## Calculated longitudinal speed of sound, maximum zone-centre phonon frequency without LO shift, elastic constant C11 and bulk modulus of crystals with the half-Heusler structure

Here the calculated longitudinal speed of sound, maximum zone-centre phonon frequency without LO shift, elastic constant C11 and bulk modulus are shown for 9 crystals with the half-Heusler structure. The values come from PBEsol calculations carried out in VASP 6.6.1.

```
crystal,longitudinal speed of sound (km/s),"max. phonon at Γ, no LO shift (cm⁻¹)",C11 (GPa),bulk modulus (GPa)
TiCoBi,4.7,241.21,247.1,138
MgNiBi,3.9,230.89,132.4,76
LiAgSe,3.8,236.74,73.8,54
TiPtSn,4.8,217.37,217.7,152
LiAlC,11.1,594.30,368.6,134
CePdSn,4.1,145.33,158.8,95
NbRuP,6.4,285.62,290.6,218
TiAlAu,5.0,278.69,185.9,130
HfPdSn,4.5,192.84,208.1,138
```

In this table, a higher longitudinal speed of sound mostly goes along with a higher maximum zone-centre phonon frequency without LO shift. This does not hold for HfPdSn and LiAgSe. Although HfPdSn has the higher longitudinal speed of sound of the two (4.5 km/s against 3.8 km/s), its maximum zone-centre phonon frequency without LO shift is lower, at 192.84 cm⁻¹ against 236.74 cm⁻¹.

If only the 3 crystals that contain tin are considered, the mean maximum zone-centre phonon frequency without LO shift is 185.18 cm⁻¹. The remaining crystals give a mean of 311.24 cm⁻¹. Of the crystals in the table, LiAlC has the highest maximum zone-centre phonon frequency without LO shift, at 594.30 cm⁻¹, and CePdSn has the lowest, at 145.33 cm⁻¹.